Table of crystals that contain arsenic with density and mean nearest-neighbour distance

We calculate density and mean nearest-neighbour distance for 13 crystals that contain arsenic with CHGNet 0.3.0, running the chgnet package, and list the results below. Mean atomic mass needs no calculation. The formula fixes it.

<table>
<tr><th>crystal</th><th>structure</th><th>density (g/cm³)</th><th>mean atomic mass (u)</th><th>mean nearest-neighbour distance (Å)</th></tr>
<tr><td>Mn2BiAsO6</td><td>R3</td><td>6.07</td><td>49</td><td>1.9521</td></tr>
<tr><td>Al2BAsP2</td><td>Imm2</td><td>3.04</td><td>34</td><td>2.1520</td></tr>
<tr><td>Ga3As2N</td><td>P3m1</td><td>5.34</td><td>62</td><td>2.2381</td></tr>
<tr><td>In2AsN</td><td>P-4m2</td><td>5.95</td><td>80</td><td>2.3444</td></tr>
<tr><td>Ga2AsP</td><td>R3m</td><td>4.62</td><td>61</td><td>2.3924</td></tr>
<tr><td>GaAl3As4</td><td>Amm2</td><td>3.96</td><td>56</td><td>2.4807</td></tr>
<tr><td>Ba2Ti2Co2As4O</td><td>I4/mmm</td><td>6.00</td><td>73</td><td>2.5171</td></tr>
<tr><td>AlGa3In2As6</td><td>P3m1</td><td>4.94</td><td>76</td><td>2.5249</td></tr>
<tr><td>Fe6SnAs</td><td>P-6m2</td><td>8.45</td><td>66</td><td>2.5540</td></tr>
<tr><td>WAs</td><td>I4_1md</td><td>13.04</td><td>129</td><td>2.5585</td></tr>
<tr><td>Ga2SbAs</td><td>Pmm2</td><td>5.24</td><td>84</td><td>2.5598</td></tr>
<tr><td>Ta2AsP</td><td>Imm2</td><td>11.55</td><td>117</td><td>2.5611</td></tr>
<tr><td>InAs</td><td>zinc blende</td><td>5.32</td><td>95</td><td>2.6790</td></tr>
</table>

We see a general tendency for a larger mean nearest-neighbour distance to go with a higher mean atomic mass. Fe6SnAs and In2AsN do not fit the tendency. With the larger mean nearest-neighbour distance (2.5540 Å against 2.3444 Å), Fe6SnAs still has the lower mean atomic mass (66 u against 80 u). A close match in mean nearest-neighbour distance (2.5540 Å for Fe6SnAs, 2.5611 Å for Ta2AsP) goes with a clear difference in mean atomic mass (66 u against 117 u). The mean nearest-neighbour distance spans from 1.9521 Å for Mn2BiAsO6 to 2.6790 Å for InAs.